### Comparison of densities of states near the Fermi level across crystals that contain nickel

Calculations with AM05 in VASP were carried out for 17 crystals that contain nickel, and the resulting densities of states near the Fermi level are tabulated below. Prior to these calculations, each crystal structure was relaxed with PBE. The column of mean atomic masses was derived from the formulas, not from the calculations.

```
crystal        structure  DOS within 0.2 eV of the Fermi level (states/eV per atom)  mean atomic mass (u)
CoNiIrSi6           I4mm                                                       0.28                    53
NiPdGe2           Pmn2_1                                                       0.28                    78
NiSi               P2_13                                                       0.35                    43
InNi2Sb           Pmn2_1                                                       0.38                    88
La2GaNiSb4         P-4m2                                                       0.40                   112
LiLa2NiSb4         P-4m2                                                       0.42                   104
Ni3Cu3Sn2           R-3m                                                       0.43                    76
Ti3NiSi4            Pmm2                                                       0.57                    39
BaNiCuAs2          I-4m2                                                       0.59                    82
BaNi2As2            C2/m                                                       0.72                    81
Ni4Mo               I4/m                                                       1.07                    66
NiAgRu              Fmm2                                                       1.59                    89
NiPd                R-3m                                                       1.73                    83
NiPdRu              Fmm2                                                       1.75                    89
Ni2Pd               Immm                                                       1.75                    75
Ni3Pd             P4/mmm                                                       1.82                    71
Ti2Ni       antifluorite                                                       1.87                    51
```

A similar mean atomic mass does not guarantee a similar density of states near the Fermi level. For BaNiCuAs2 and NiPd, the mean atomic mass is 82 u and 83 u, but the density of states near the Fermi level is 0.59 states/eV per atom and 1.73 states/eV per atom. For the crystals listed here, the density of states near the Fermi level cannot be predicted from the mean atomic mass in any clear way.